## Crystals that contain magnesium compared by density, formation energy and bulk modulus

This table holds 11 crystals that contain magnesium. Each row gives the density, formation energy and bulk modulus, calculated with LDA in GPAW.

```
crystal      structure  density (g/cm³)  formation energy (eV/atom)  bulk modulus (GPa)
Mg3ZnSe4        P4/mmm             4.93                       -1.06                73.2
MgZnO2           P-4m2             4.45                       -2.30               144.7
MgZn2CdO4         Pmm2             5.64                       -1.86               140.5
LiMg2Ag3         P-3m1             6.48                       -0.25                74.1
Mg3PbS4          Pm-3m             4.37                       -1.21                74.9
Li5Mg3            Cmmm             1.18                       -0.06                24.8
Mg2SnS3          P-3m1             3.83                       -1.19                76.6
MgHgS2            P3m1             5.16                       -0.89                63.4
Mg3Ni       Cu3Au type             3.33                        0.02                66.8
Li2Mg      cubic Laves             1.13                       -0.01                24.0
Mg4AuRh3         Im-3m             8.52                       -0.52               131.8
```

MgZnO2 shows the lowest formation energy, -2.30 eV/atom. Mg3Ni shows the highest, 0.02 eV/atom. Crystals with a higher bulk modulus mostly have a lower formation energy. MgHgS2 has a bulk modulus of 63.4 GPa and a formation energy of -0.89 eV/atom. LiMg2Ag3 has a higher bulk modulus, 74.1 GPa. Its formation energy, -0.25 eV/atom, is nonetheless higher. This pair goes against the trend. Mg3Ni and Li5Mg3 give one more counterexample. Here Mg3Ni has the higher bulk modulus: 66.8 GPa versus 24.8 GPa. But the formation energy of Mg3Ni is 0.02 eV/atom, and that value is higher than the -0.06 eV/atom of Li5Mg3. The bulk modulus of LiMg2Ag3 is 74.1 GPa. The bulk modulus of Mg3PbS4 is 74.9 GPa, nearly the same. Yet the formation energy is -0.25 eV/atom for LiMg2Ag3 and -1.21 eV/atom for Mg3PbS4. Group the crystals. Those that contain zinc (3 of them) average -1.74 eV/atom in formation energy. The remaining ones average -0.51 eV/atom.